## Young's modulus and bulk modulus in crystals that contain arsenic

For this comparison I took 16 crystals that contain arsenic and calculated their Young's modulus and bulk modulus with MACE-MPA-0, using MACE 0.3.16. I include the mean atomic mass for reference. It depends only on the formula.

| crystal | Young's modulus (GPa) | mean atomic mass (u) | bulk modulus (GPa) |
|---|---|---|---|
| GaIn3SbAs3 (Amm2) | 53 | 95.09 | 47 |
| Al6GaInB4As12 (P1) | 84 | 53.70 | 72 |
| AlAg6As (Pmm2) | 54 | 93.64 | 82 |
| AlGa2SbAs2 (Imm2) | 73 | 73.01 | 57 |
| Al2GaIn2As5 (C2) | 70 | 72.79 | 63 |
| Al5Sb2AsP2 (P1) | 90 | 51.53 | 73 |
| ZrCoAs (half-Heusler) | 226 | 75.03 | 193 |
| Al4Sb2AsP (Ama2) | 82 | 57.17 | 66 |
| WAs (I4_1md) | 226 | 129.38 | 206 |
| B6As2PN3 (P31m) | 230 | 23.97 | 192 |
| TaNb3As6P2 (Cm) | 194 | 80.93 | 150 |
| Ga3In2Sb2As3 (Cm) | 62 | 90.71 | 50 |
| ZnCo2As (Heusler) | 88 | 64.54 | 172 |
| GeAs (P4/mmm) | 106 | 73.78 | 71 |
| SrCo2AsP (P4/mmm) | 95 | 62.28 | 89 |
| Rh2As (antifluorite) | 216 | 93.58 | 205 |

The highest Young's modulus in the table belongs to B6As2PN3, at 230 GPa, and the lowest to GaIn3SbAs3, at 53 GPa. I see a general tendency for the bulk modulus to be higher when the Young's modulus is higher. It is a tendency, not a law.

The tendency does not hold for Al4Sb2AsP compared with AlAg6As. Although the Young's modulus of Al4Sb2AsP is higher (82 GPa against 54 GPa), its bulk modulus, 66 GPa, is lower than the 82 GPa of AlAg6As. A further case is GeAs compared with ZnCo2As. Here GeAs has the higher Young's modulus (106 GPa, against 88 GPa for ZnCo2As), and still its bulk modulus of 71 GPa is lower than the 172 GPa I obtained for ZnCo2As. Splitting the table in two, I get a mean Young's modulus of 68 GPa for the 5 crystals that contain gallium and of 146 GPa for the rest.